## Densities of states near the Fermi level across crystals that contain gold

For 9 crystals that contain gold we have calculated the densities of states near the Fermi level with LDA, and the runs were done in Elk. The results are tabulated below. The geometries used here come from an earlier relaxation with PBE. The mean atomic mass is not a calculated result. It follows directly from the formula.

```
crystal,structure,mean atomic mass (u),DOS within 0.2 eV of the Fermi level (states/eV per atom)
AuPd3,Cu3Au type,129.1,1.366
Al2Au,antifluorite,83.6,0.308
Au2Bi,cubic Laves,201.0,0.228
Be5Au,F-43m,40.3,0.156
InAu2,P6_3/mmc,169.6,0.304
MgAuN,half-Heusler,78.4,0.295
CuAu,P4/mmm,130.3,0.317
CuAgAu2,P4/mmm,141.3,0.295
CuAu,WC type,130.3,0.309
```

- For density of states near the Fermi level, the extremes are AuPd3 at 1.366 states/eV per atom and Be5Au at 0.156 states/eV per atom, the former being the highest and the latter the lowest in the set.
- No obvious pattern links the density of states near the Fermi level of these crystals to their mean atomic mass.
- With a density of states near the Fermi level of 0.308 states/eV per atom, Al2Au is very near InAu2 at 0.304 states/eV per atom. The mean atomic mass is another matter: 83.6 u against 169.6 u.